**Density of states near the Fermi level and change in volume per atom of point defects in crystals that contain copper**

We calculate the density of states near the Fermi level and change in volume per atom of 16 point defects in crystals that contain copper with PBE in VASP 6.6.1, and the following table reports the results.

\begin{tabular}{lrrrr}
\hline
crystal & crystal structure & defect & DOS within 0.4 eV of the Fermi level (states/eV per atom) & change in volume (\%) \\
\hline
AlNiCu & P3m1 & Zn-doped, cell of 27 atoms & 0.6 & 1.18 \\
AlCuSnO4 & Imma & 12.5\% N & 0.2 & -0.37 \\
AlCu6Ir & P4/mmm & Au-doped, cell of 32 atoms & 0.4 & 0.95 \\
Cu3Pt & Cu3Au type & Rh-doped, cell of 32 atoms & 0.5 & 0.67 \\
CuSe2 & Pnnm & 6.25\% S & 0.5 & -0.90 \\
Cu2SeO & P-4m2 & 25\% H, −1.6\% biaxial strain in the (001) plane & 0.4 & -0.46 \\
Al2CuIr & Pmmm & 6.25\% Si, −3\% biaxial strain in the (100) plane & 0.3 & 0.98 \\
Mg2CuAgSb2 & R3m & Cd-doped, cell of 24 atoms & 0.2 & 4.00 \\
Ni2CuSn & Amm2 & Ge-doped, cell of 32 atoms & 0.6 & -1.40 \\
CdCu2 & P6\_3/mmc & 25\% Ag & 0.4 & -1.52 \\
CuAg2Sn & Pmm2 & 25\% Ga & 0.3 & -2.59 \\
MgCu2 & cubic Laves & Li-doped, cell of 24 atoms & 0.4 & 0.61 \\
CuO & P4\_2/mmc & In-doped, cell of 32 atoms & 0.6 & 2.72 \\
SrCaCu2Sb2 & P-3m1 & Pb-doped, cell of 24 atoms & 0.2 & 4.72 \\
LiIn2Cu3 & P-3m1 & 16.7\% Ag & 0.4 & 3.40 \\
CuAu5Sn6 & R-3 & 20\% Zn & 0.4 & -0.92 \\
\hline
\end{tabular}

The density of states near the Fermi level does not follow the change in volume per atom in any evident way here. Pb-doped SrCaCu2Sb2 shows the largest change in volume per atom in the table (4.72 %), while CuAg2Sn with 25% Ga shows the smallest (-2.59 %).